### Transverse speed of sound and Young's modulus of crystals of three elements

The table below lists the transverse speed of sound and Young's modulus of 8 crystals of three elements, calculated with SevenNet-0 in SevenNet. The column of mean atomic masses is derived from the formulas and is independent of the calculations.

```
crystal	structure	mean atomic mass (u)	transverse speed of sound (km/s)	Young's modulus (GPa)
In2TeS	R-3m	97	0.94	15.2
Li7InO4	C2/m	19	1.99	26.8
Cd2TeSe	P-4m2	108	1.34	26.9
TiVO4	Pmc2_1	27	2.68	52.2
HfTiSe4	Pc	90	1.85	59.8
MnZn4S5	P6_3mc	48	2.54	66.0
W2MoSi6	C222	70	2.19	115.8
NbVSi4	C2/m	43	3.47	164.5
```

Crystals with a higher Young's modulus tend to have a higher transverse speed of sound as well, though the trend is not strict. Compare W2MoSi6 with TiVO4. The former has the higher Young's modulus, 115.8 GPa against 52.2 GPa, but its transverse speed of sound is lower, 2.19 km/s against 2.68 km/s. Of the crystals in the table, NbVSi4 has the highest transverse speed of sound, at 3.47 km/s, and In2TeS has the lowest, at 0.94 km/s.